For 11 films that contain oxygen, the surface energy and minimum direct gap were computed at the PBE level with Quantum ESPRESSO 7.5. The table gives the results.

| crystal | crystal structure | film | surface energy (J/m²) | minimum direct gap (eV) |
|---|---|---|---|---|
| MgO(001) | Pm-3n | 9.4 Å | 2.2 | 0.7 |
| Ga2O3(10-11) | R-3c | 8.4 Å | 1.1 | 1.8 |
| Cu3AgO2(0001) | R-3m | 9.2 Å | 0.2 | 1.0 |
| LaNbSi2O8(100) | I-4m2 | 3.5 Å | 0.7 | 1.3 |
| LiInO2(001) | I4_1/amd | 7.1 Å | 0.8 | 1.4 |
| YVO4(001) | I4_1/a | 5.7 Å | 0.6 | 3.1 |
| ScAl3O6(10-10) | P-3m1 | 10.9 Å | 1.1 | 3.1 |
| BaO(110) | rock salt | 7.9 Å | 0.6 | 1.8 |
| Ca4ZnO5(110) | I4/m | 15.9 Å | 1.1 | 2.3 |
| La2SO2(11-20) | P-3m1 | 8.1 Å | 0.8 | 2.7 |
| TiO2(010) | Pnma | 5.7 Å | 0.2 | 3.5 |

No crystal in the table exceeds the minimum direct gap of TiO2(010), and none falls below that of MgO(001). Across the table, the surface energy and the minimum direct gap vary without a clear connection.